The table lists band gaps for 9 crystals of space group Amm2 that contain oxygen, calculated with PBE in Quantum ESPRESSO. The underlying structures come from a prior relaxation with r2SCAN. Unlike the other columns, the mean atomic mass comes from the formula alone.

```
crystal	band gap (eV)	mean atomic mass (u)
KScNb2O6	0.00	36.59
IrMoO5	0.00	52.60
Ba2NbBiO6	0.63	67.25
KScSn2O6	1.29	41.75
ZrSn2Pb3O9	2.51	72.95
Sr3ZrHfTiO9	2.65	48.30
NaLaZr2O6	3.44	44.03
KScHf2O6	3.46	53.70
Zr3HfO8	4.16	48.35
```

Averaged over the 4 crystals that contain zirconium, the band gap is 3.19 eV. For the rest it is 1.08 eV. There is no evident relation between the band gap and the mean atomic mass among the crystals listed. The band gaps here come from PBE, which usually gives smaller values than measurement.